## Defect formation energy and density of states near the Fermi level for point defects in crystals that contain indium

Below are defect formation energy and density of states near the Fermi level of 12 point defects in crystals that contain indium. All values were calculated with r2SCAN in VASP.

```
crystal      crystal structure                                                             defect  defect formation energy (eV)  DOS within 0.4 eV of the Fermi level (states/eV per atom)
Y3Sc2InP6                 P3m1                    P-on-Y antisite (site 3 of 3), cell of 48 atoms                         5.273                                                      0.166
Ga3InSb2As2               Pmm2                                  In interstitial, cell of 33 atoms                         2.737                                                      0.177
In3Te4                   Fd-3m                  Te-on-In antisite (6-fold site), cell of 28 atoms                         2.705                                                      0.409
Nb15In                   Pm-3m                         Nb vacancy (site 2 of 4), cell of 31 atoms                         2.582                                                      1.047
In5CuSe8                 F-43m                  Cu-on-In antisite (4-fold site), cell of 28 atoms                         2.035                                                      0.496
In2SbP                    P3m1          P-on-In antisite (next to 1 P and 3 Sb), cell of 36 atoms                         1.910                                                      0.091
Ga3In2Sb5                  R3m                                  Ga interstitial, cell of 31 atoms                         1.899                                                      0.196
AlInSbN                   P3m1                  Sb-on-In antisite (3-fold site), cell of 32 atoms                         1.680                                                      0.154
InAg9AuSn                 P4mm               Ag vacancy (next to 8 Ag and 4 Au), cell of 23 atoms                         0.769                                                      0.299
Ca2In8Ag                P4/mmm                                       Ag vacancy, cell of 43 atoms                         0.325                                                      0.422
Li2In2Ag                   R3m  Li-on-In antisite (next to 4 Ag, 3 In and 7 Li), cell of 35 atoms                        -0.223                                                      0.222
Al3InC3                  P-6m2                                  Li interstitial, cell of 29 atoms                        -0.734                                                      0.193
```

- Density of states near the Fermi level ranges from 0.091 states/eV per atom for the P-on-In antisite in In2SbP to 1.047 states/eV per atom for the Nb vacancy in Nb15In.
- Sorting by the density of states near the Fermi level leaves the defect formation energy without a clear pattern.
- For the Ga interstitial in Ga3In2Sb5 and the Li interstitial in Al3InC3 the density of states near the Fermi level is close, 0.196 states/eV per atom and 0.193 states/eV per atom, while the defect formation energy is clearly apart, 1.899 eV and -0.734 eV.

Defect energies are for neutral defects, with atoms exchanged with the pure elements.